For this report I calculated the Fermi velocity, density and formation energy of 13 crystals of space group R-3m, using rev-vdW-DF2 in CP2K 2026.2, and the results are gathered in the table below.

```json
[
  {"crystal": "Hf2CN", "mean Fermi velocity (×10⁵ m/s)": 9.18, "density (g/cm³)": 13.404, "formation energy (eV/atom)": -1.6913},
  {"crystal": "PtTe", "mean Fermi velocity (×10⁵ m/s)": 7.36, "density (g/cm³)": 11.162, "formation energy (eV/atom)": -0.2236},
  {"crystal": "TiTa", "mean Fermi velocity (×10⁵ m/s)": 4.15, "density (g/cm³)": 10.677, "formation energy (eV/atom)": 0.1505},
  {"crystal": "LuZrN2", "mean Fermi velocity (×10⁵ m/s)": 8.24, "density (g/cm³)": 9.796, "formation energy (eV/atom)": -2.0849},
  {"crystal": "Mo2N", "mean Fermi velocity (×10⁵ m/s)": 4.02, "density (g/cm³)": 9.413, "formation energy (eV/atom)": -0.3869},
  {"crystal": "LaZrN2", "mean Fermi velocity (×10⁵ m/s)": 7.40, "density (g/cm³)": 7.309, "formation energy (eV/atom)": -1.7764},
  {"crystal": "Zr2CN", "mean Fermi velocity (×10⁵ m/s)": 8.20, "density (g/cm³)": 6.941, "formation energy (eV/atom)": -1.5626},
  {"crystal": "TiNbN2", "mean Fermi velocity (×10⁵ m/s)": 7.07, "density (g/cm³)": 6.885, "formation energy (eV/atom)": -1.6031},
  {"crystal": "YZrN2", "mean Fermi velocity (×10⁵ m/s)": 8.30, "density (g/cm³)": 6.594, "formation energy (eV/atom)": -2.0443},
  {"crystal": "ZrBr", "mean Fermi velocity (×10⁵ m/s)": 1.75, "density (g/cm³)": 5.639, "formation energy (eV/atom)": -1.2282},
  {"crystal": "Ba2N", "mean Fermi velocity (×10⁵ m/s)": 2.95, "density (g/cm³)": 4.490, "formation energy (eV/atom)": -0.5778},
  {"crystal": "Sr2N", "mean Fermi velocity (×10⁵ m/s)": 4.66, "density (g/cm³)": 3.543, "formation energy (eV/atom)": -0.6973},
  {"crystal": "Ca2N", "mean Fermi velocity (×10⁵ m/s)": 4.62, "density (g/cm³)": 2.185, "formation energy (eV/atom)": -0.8968}
]
```

- Looking at the formation energy, the two ends of the range are TiTa at 0.1505 eV/atom and LuZrN2 at -2.0849 eV/atom.
- In most cases a higher formation energy goes with a lower Fermi velocity.
- One exception concerns PtTe and ZrBr. The formation energy is higher for PtTe (-0.2236 eV/atom) than for ZrBr (-1.2282 eV/atom), while the Fermi velocity of PtTe, at 7.36 ×10⁵ m/s, is higher than that of ZrBr, at 1.75 ×10⁵ m/s.